### Calculated density and volume per atom of crystals that contain zirconium

The density and volume per atom were calculated for 18 crystals that contain zirconium. The method is PET-OMat-S. The program is UPET 0.3.1. Mean atomic mass is fixed by the formula. It is not an output of the calculations.

| crystal | density (g/cm³) | volume per atom (Å³) | mean atomic mass (u) |
|---|---|---|---|
| ZrTiPd2Si4 (Pm) | 6.1 | 15.715 | 58.03 |
| Zr3N2 (R3m) | 6.8 | 14.676 | 60.34 |
| ZrCuPb2 (P4/nmm) | 10.7 | 22.113 | 142.29 |
| Zr3Hf2Al (R32) | 8.3 | 21.819 | 109.61 |
| ZrNb5N6 (P-3m1) | 7.9 | 11.220 | 53.32 |
| ZrHfO4 (P4/mmm) | 8.4 | 11.019 | 55.62 |
| ZrCuAgS3 (Cmcm) | 5.3 | 18.766 | 59.80 |
| ZrCrCN (P3m1) | 6.3 | 11.168 | 42.31 |
| ZrTiSe4 (P-4m2) | 5.4 | 23.199 | 75.83 |
| Zr6AlSn (Pm-3) | 6.6 | 21.809 | 86.63 |
| ZrCoSi2 (Pmn2_1) | 6.0 | 14.273 | 51.58 |
| ZrTi2GeO8 (P2) | 4.4 | 12.261 | 32.30 |
| La2ZrCoO6 (P4/mmm) | 6.5 | 13.339 | 52.40 |
| ZrTi2WC4 (R-3m) | 8.0 | 10.918 | 52.36 |
| ZrTaCo4Si4 (Cmmm) | 7.8 | 13.148 | 62.02 |
| ZrHfSi2O8 (I-4m2) | 5.7 | 11.082 | 37.82 |
| CaZrTe3 (P6_3/mmc) | 5.2 | 32.865 | 102.82 |
| ZrHfMo2O8 (Pmmm) | 7.6 | 10.737 | 49.13 |

Crystals with a higher mean atomic mass mostly have a larger volume per atom. One exception is ZrTi2WC4. It has a higher mean atomic mass than ZrTi2GeO8 (52.36 u against 32.30 u), but a smaller volume per atom (10.918 Å³ against 12.261 Å³). The mean volume per atom is 11.688 Å³ for the crystals that contain oxygen. There are 5 of them. The mean for all other crystals is 17.822 Å³.